### A table of surface energy and mean nearest-neighbour distance for films that contain lithium

This table covers 15 films that contain lithium. The surface energy and mean nearest-neighbour distance shown for each were computed with MACE-MPA-0, and the runs were done in MACE 0.3.16.

| crystal | crystal structure | film | surface energy (J/m²) | mean nearest-neighbour distance (Å) |
|---|---|---|---|---|
| LiC6(10-10) | P6/mmm | 11.2 Å | 3.7 | 1.5113 |
| LiRh(11-20) | WC type | 5.3 Å | 1.5 | 2.5774 |
| SrLi4N2(110) | I4_1/amd | 4.0 Å | 1.3 | 1.9852 |
| Li2SnN2(11-20) | P-3m1 | 9.8 Å | 1.2 | 2.0869 |
| LiZrNbCu(010) | Pmm2 | 15.2 Å | 1.2 | 2.6448 |
| LiSc2Pt(110) | Heusler | 7.0 Å | 1.0 | 2.7815 |
| LiGa2Ru(110) | Heusler | 4.3 Å | 0.9 | 2.5616 |
| Li4SiGeO6(010) | Cm | 14.2 Å | 0.6 | 1.7649 |
| LiGaGe(11-20) | P6_3mc | 10.5 Å | 0.6 | 2.6051 |
| Li3In(110) | Fm-3m | 7.0 Å | 0.6 | 2.7538 |
| Li2S(110) | antifluorite | 16.0 Å | 0.5 | 2.4408 |
| Li5NCl2(11-20) | R-3m | 5.4 Å | 0.5 | 2.1275 |
| LiGaS2(100) | Pna2_1 | 6.5 Å | 0.5 | 2.2542 |
| Li4SiGeS6(010) | Cm | 17.7 Å | 0.3 | 2.2411 |
| LiPS3(110) | C2/m | 22.5 Å | 0.0 | 2.1357 |

We see no clear trend linking the mean nearest-neighbour distance to the surface energy in this set. If we split the table, the 4 crystals that contain sulfur come to a mean surface energy of 0.3 J/m², compared with 1.2 J/m² for the remaining ones. Of all the crystals listed, LiC6(10-10) has the highest surface energy (3.7 J/m²) and LiPS3(110) the lowest (0.0 J/m²).